Table of net spin moment per atom and band gap for crystals that contain fluorine

The following table covers 7 crystals that contain fluorine. Their net spin moment per atom and band gap are not measured values but results of LAK calculations that I carried out with VASP 6.6.1. Before these calculations, I relaxed the crystal structures with PBEsol. I obtained the mean atomic mass from the formula, not from the calculations.

```
crystal           net moment per atom (μB)  mean atomic mass (u)  band gap (eV)
K2MnCuF6 (Fm-3m)                       0.4                 31.07           0.00
Cs2CuF4 (I4/mmm)                       0.1                 57.91           0.18
K2CuF4 (I4/mmm)                        0.0                 31.10           0.52
CrInF5 (Immm)                          0.6                 37.40           0.74
MgCoF4 (Cmmm)                          0.5                 26.54           1.84
CrF3 (R-3c)                            0.8                 27.25           2.68
MgMnF4 (Cmmm)                          0.8                 25.87           3.10
```

Taking the 3 crystals that contain copper as a group, I obtain a mean net spin moment per atom of 0.2 μB, against 0.7 μB for all other entries. A larger band gap usually goes together with a larger net spin moment per atom in this table. The tendency does not hold for K2CuF4 and K2MnCuF6. The band gap is 0.52 eV for K2CuF4 and 0.00 eV for K2MnCuF6, so it is larger for K2CuF4, whereas the net spin moment per atom of K2CuF4 (0.0 μB) is smaller than that of K2MnCuF6 (0.4 μB).